Let's look at 12 crystals that contain tin. We use CP2K 2026.2 with PBE+D3(BJ) to calculate their density of states near the Fermi level and volume per atom, and the table sums them up.

| crystal | DOS within 0.2 eV of the Fermi level (states/eV per atom) | volume per atom (Å³) |
|---|---|---|
| InCu6Sn (P4/mmm) | 0.3 | 14.053 |
| CuSnPF (P4/mmm) | 0.1 | 17.360 |
| AlAgAu5Sn (R3m) | 0.3 | 17.847 |
| SnPbSeO2 (I4mm) | 0.4 | 18.092 |
| CuAuSn2 (Pnnm) | 0.3 | 21.043 |
| SnP (rock salt) | 0.3 | 21.425 |
| CuSn2 (I4/mmm) | 0.4 | 21.557 |
| Ag2AuSn3 (Fmm2) | 0.4 | 21.748 |
| Sn2BrNF4 (Pmmm) | 0.7 | 22.168 |
| LuGaSn (Imma) | 0.5 | 22.640 |
| CdSnAs2 (R-3m) | 0.6 | 22.840 |
| CuAuSn8 (C222) | 0.4 | 24.921 |

The table shows a clear tendency. Crystals whose density of states near the Fermi level is higher mostly have a volume per atom that is larger too. Not every pair follows it. Sn2BrNF4 has a density of states near the Fermi level of 0.7 states/eV per atom and CuAuSn8 one of 0.4 states/eV per atom, but the volume per atom of Sn2BrNF4 is 22.168 Å³, which is smaller than the 24.921 Å³ of CuAuSn8. The volume per atom runs from 14.053 Å³ for InCu6Sn up to 24.921 Å³ for CuAuSn8.